## Effective hole mass and minimum direct gap for a set of crystals that contain strontium

Using the unnamed code with r2SCAN, we calculated the effective hole mass and minimum direct gap of 9 crystals that contain strontium. Here are the numbers. We took structures that had already been relaxed with PBEsol. The mean atomic mass needs no calculation of this kind, since the formula fixes it. Keep in mind that these calculations say nothing about whether each crystal can actually be made. Some are known only on paper.

| crystal | structure | hole mass (mₑ) | mean atomic mass (u) | minimum direct gap (eV) |
|---|---|---|---|---|
| SrSc2HfO6 | R32 | 0.87 | 45 | 3.537 |
| SrCaPt3O8 | R3m | 2.58 | 65 | 1.343 |
| SrSc2ZrO6 | Pmc2_1 | 1.70 | 36 | 4.297 |
| SrSc2SnO6 | R32 | 1.61 | 39 | 1.959 |
| SrSc2ZrO6 | R32 | 0.89 | 36 | 3.718 |
| SrCa2F6 | P-3m1 | 2.52 | 31 | 8.031 |
| SrCaZr2O6 | I-42m | 1.00 | 41 | 4.382 |
| SrAgAs | P4_2/mmc | 0.59 | 90 | 0.950 |
| SrZnTeO | Cmcm | 0.38 | 74 | 0.945 |

There is a tendency for a larger minimum direct gap to come with a lower mean atomic mass, with some exceptions. One exception is SrCaZr2O6 compared with SrSc2ZrO6 (R32): SrCaZr2O6 has the larger minimum direct gap of the two (4.382 eV against 3.718 eV), yet its mean atomic mass is higher (41 u against 36 u).

On average, the minimum direct gap is 4.585 eV for the 3 crystals that contain calcium and 2.568 eV for all others. For the minimum direct gap, the range runs from 0.945 eV for SrZnTeO up to 8.031 eV for SrCa2F6.